# Summary of shear modulus and Poisson's ratio in crystals that contain copper

PET-MAD-S 1.6 calculations in UPET 0.3.1 give the shear modulus and Poisson's ratio shown below for 10 crystals that contain copper.

```
crystal	structure	shear modulus (GPa)	Poisson's ratio
Al3CuPt	P3m1	81.1	0.234
Al2CdCu	P-3m1	29.0	0.320
Ti2AlCu	P2_1/m	51.3	0.296
CuSiP2	I-42d	26.1	0.372
CuAsN2	P1	47.7	0.321
In4Cu	Ccce	13.8	0.344
Al2CuAgS4	I-4	25.4	0.345
CuIr	WC type	92.9	0.316
ScCuSn	half-Heusler	52.6	0.244
CuRh3	Cu3Au type	88.1	0.321
```

Of all entries, CuIr has the highest shear modulus, at 92.9 GPa, and In4Cu the lowest, at 13.8 GPa. Broadly, a crystal with a higher Poisson's ratio has a lower shear modulus. Compared with Ti2AlCu, CuRh3 has a higher Poisson's ratio (0.321, 0.296) and still a higher shear modulus (88.1 GPa, 51.3 GPa). With almost equal Poisson's ratios of 0.320 and 0.316, Al2CdCu and CuIr still differ clearly in shear modulus: 29.0 GPa against 92.9 GPa.